**Table of crystals that contain niobium with densities of states near the Fermi level**

This table holds densities of states near the Fermi level of 11 crystals that contain niobium. None of it is measured. I calculated everything with SCAN in GPAW. Before computing the values, I relaxed the structures with r2SCAN. The mean atomic mass follows from the formula alone.

```
crystal,structure,DOS within 0.2 eV of the Fermi level (states/eV per atom),mean atomic mass (u)
Nb2W3C2N3,P-6m2,0.232,80
NbW2Si5Ge,Cm,0.252,75
TiNbSi2Ge2,C2,0.282,57
KScNb2O6,Amm2,0.326,37
Ta2NbSi6,C222,0.340,69
NbGe2,P6_222,0.387,79
NbMoC2,P4/mmm,0.456,53
NbN,rock salt,0.471,53
ZrNbV2Si4,Pmm2,0.595,50
Y2NbTe2S,P-3m1,0.707,93
TiNb2NiCu6,P4mm,0.723,67
```

The mean atomic mass and the density of states near the Fermi level show no clear connection here. Of all entries, TiNb2NiCu6 has the highest density of states near the Fermi level (0.723 states/eV per atom) and Nb2W3C2N3 the lowest (0.232 states/eV per atom). The 3 crystals that contain germanium have a mean density of states near the Fermi level of 0.307 states/eV per atom. The others average 0.481 states/eV per atom.